Below are the change in volume per atom and substitution energy of 10 antimony-doped crystals. Each value comes from a PET-OMat-S calculation carried out in UPET.

```
crystal    crystal structure                      defect  change in volume (%)  substitution energy (eV)
Sr2ZrTiO6               I4/m  Sb-doped, cell of 40 atoms                 -0.65                      6.38
GaN              zinc blende  Sb-doped, cell of 32 atoms                  3.61                      4.24
TaNbC2                 P-6m2  Sb-doped, cell of 36 atoms                  1.27                      3.88
MoSiC2                  P3m1  Sb-doped, cell of 32 atoms                  2.92                      2.94
Ge3N4                  I-43d  Sb-doped, cell of 28 atoms                  2.68                      2.65
TiPt6Si2                 P-6  Sb-doped, cell of 27 atoms                  2.80                      1.18
Si9Ge                    I-4  Sb-doped, cell of 30 atoms                  1.86                      0.94
GaCuTe2                I-42d  Sb-doped, cell of 32 atoms                 -0.23                      0.70
Sr4As2O               I4/mmm  Sb-doped, cell of 35 atoms                  1.40                      0.16
AuSn2                   Pbca  Sb-doped, cell of 24 atoms                  0.20                      0.02
```

Of the crystals in the table, Sb-doped Sr2ZrTiO6 has the highest substitution energy, at 6.38 eV, while Sb-doped AuSn2 has the lowest, at 0.02 eV. For these crystals, there is no evident connection between the change in volume per atom and the substitution energy. Each defect is neutral, and its energy assumes that atoms are exchanged with the pure elements.